The table reports formation energy and density for 10 crystals that contain selenium. These values were not measured but calculated, with PBEsol in GPAW 26.7.0.

| crystal | formation energy (eV/atom) | density (g/cm³) |
|---|---|---|
| Ta3NbSe6 (Pm) | -0.831 | 9.510 |
| Cd2Pb3Se5 (C2/m) | -0.491 | 7.970 |
| SnPb3Se4 (Pm-3m) | -0.497 | 7.884 |
| Zn4Te2SeS (C2/m) | -0.291 | 6.601 |
| Zn2Cd2TeSe2S (P31m) | -0.550 | 5.471 |
| Na2CdSnSe4 (C2/m) | -0.704 | 5.186 |
| Zn2SeS (I-42d) | -0.744 | 4.844 |
| YSe (wurtzite) | -1.283 | 4.606 |
| P2Se5 (Fdd2) | 0.126 | 3.857 |
| Al4SeS3 (Pm) | -0.753 | 2.499 |

A clear correlation between formation energy and density is not found in the present data. The density is highest for Ta3NbSe6 (9.510 g/cm³) and lowest for Al4SeS3 (2.499 g/cm³).